## Degree of spin polarisation near the Fermi level and volume per atom for a set of crystals that contain germanium

This table holds 6 crystals that contain germanium. For each one it gives the degree of spin polarisation near the Fermi level and volume per atom, as calculated with PBE in GPAW 26.7.0.

```
crystal,structure,degree of spin polarisation (%),volume per atom (Å³)
MnMoGe2,P2_1,1.20,14.83
MnPtSiGe,P2_1,4.83,14.36
CoRuSiGe,P4mm,16.03,12.63
Mn3Ge,Cu3Au type,52.61,12.18
Mn6GeSnC2,P4/mmm,38.62,11.39
Co2Ni2SiGe,P-6m2,17.16,11.35
```

As a rule, the degree of spin polarisation near the Fermi level is lower where the volume per atom is larger. The rule does not always hold. Among the departures from this tendency is Mn3Ge. Its volume per atom of 12.18 Å³ exceeds the 11.35 Å³ of Co2Ni2SiGe, whereas its degree of spin polarisation near the Fermi level (52.61 %) is higher than the 17.16 % found for Co2Ni2SiGe. Compare Mn6GeSnC2 with Co2Ni2SiGe. Their volume per atom is close, 11.39 Å³ and 11.35 Å³. But the degree of spin polarisation near the Fermi level is 38.62 % for Mn6GeSnC2 and 17.16 % for Co2Ni2SiGe. The volume per atom ranges from 11.35 Å³ for Co2Ni2SiGe to 14.83 Å³ for MnMoGe2.